Point defects in crystals that contain indium: change in volume per atom, distance to the site's neighbours and density of states near the Fermi level

Each row holds one of 6 point defects in crystals that contain indium, together with its change in volume per atom, distance to the site's neighbours and density of states near the Fermi level. The values come from optB88-vdW calculations run in CP2K.

| crystal | crystal structure | defect | change in volume (%) | mean distance to neighbours (Å) | DOS within 0.4 eV of the Fermi level (states/eV per atom) |
|---|---|---|---|---|---|
| In3Pd2 | P-3m1 | 11.1% Pb | 3.23 | 2.929 | 0.3 |
| LiInO | P4/mmm | 12.5% Mg, −1.5% biaxial strain in the (001) plane | 2.56 | 2.041 | 0.1 |
| CaIn2Si2 | P4mm | 25% La | 1.03 | 3.309 | 0.2 |
| Nb6AlIn | Pm-3 | 8.33% Ta | -0.15 | 3.059 | 1.3 |
| InAu2Bi | P-6m2 | 12.5% Ag | -0.79 | 2.954 | 0.4 |
| ZrInFeCo | F-43m | 25% Ta | -1.53 | 2.633 | 0.7 |

At the top end of the density of states near the Fermi level range stands Nb6AlIn with 8.33% Ta with 1.3 states/eV per atom. The bottom end is LiInO with 12.5% Mg with 0.1 states/eV per atom. As a tendency, density of states near the Fermi level drops as change in volume per atom grows. Entries with a larger change in volume per atom generally show a lower density of states near the Fermi level. One exception is In3Pd2 with 11.1% Pb: its change in volume per atom is larger than that of LiInO with 12.5% Mg (3.23 % against 2.56 %), yet its density of states near the Fermi level is higher, at 0.3 states/eV per atom against 0.1 states/eV per atom.